We calculate the band gaps of 9 crystals that contain selenium with HSE06+D3(BJ), running VASP, and collect the results in this table. We take the crystal structures from relaxations carried out with r2SCAN+D3(BJ). The mean atomic mass does not come from the calculations. It follows directly from the formula.

| crystal | structure | band gap (eV) | mean atomic mass (u) |
|---|---|---|---|
| P8Se11O | P1 | 2.63 | 56.6 |
| GaSe | rock salt | 0.00 | 74.3 |
| TaMoSe2S2 | P2/m | 0.00 | 83.2 |
| SnSe2 | CdI2 type | 1.32 | 92.2 |
| Bi2Sb2Se3S3 | Cm | 0.65 | 99.5 |
| TaPt2Se4S2 | P3m1 | 0.00 | 105.7 |
| SnTeSe | P2_1/m | 0.00 | 108.4 |
| Sb4Te3Se3 | C2/m | 0.24 | 110.7 |
| Sb4Te5Se | P2/m | 0.30 | 120.4 |

The band gap and the mean atomic mass show no clear relation in this table.